## The elastic constant C33, longitudinal speed of sound and density of crystals that contain zinc from calculation

We start with 9 crystals that contain zinc. Their elastic constant C33, longitudinal speed of sound and density were calculated with SevenNet-0 in SevenNet, and the table shows the results.

| crystal | C33 (GPa) | longitudinal speed of sound (km/s) | density (g/cm³) |
|---|---|---|---|
| Zn5Co3Ru2 (P-6m2) | 116.1 | 3.9 | 8.763 |
| ZnCo2Si (P4/mmm) | 231.7 | 6.4 | 7.719 |
| ZnSnO3 (R32) | 220.1 | 5.7 | 6.478 |
| ZnCd2HgTe4 (P3m1) | 58.4 | 2.9 | 5.981 |
| ZnCuO2 (P-4m2) | 144.3 | 5.5 | 5.520 |
| ZnO (wurtzite) | 208.5 | 5.8 | 5.444 |
| MgZnCd2O4 (R3m) | 190.7 | 5.1 | 5.379 |
| ZnCu2PbS4 (I-42m) | 68.9 | 4.0 | 5.159 |
| MgZnS2 (P4/mmm) | 105.5 | 5.8 | 3.689 |

Crystals with a higher longitudinal speed of sound tend to have a higher elastic constant C33 as well, although the trend is not strict. MgZnS2 and MgZnCd2O4 are an example that does not fit. Although the longitudinal speed of sound of MgZnS2 is higher (5.8 km/s, versus 5.1 km/s for MgZnCd2O4), its elastic constant C33 is lower (105.5 GPa, versus 190.7 GPa).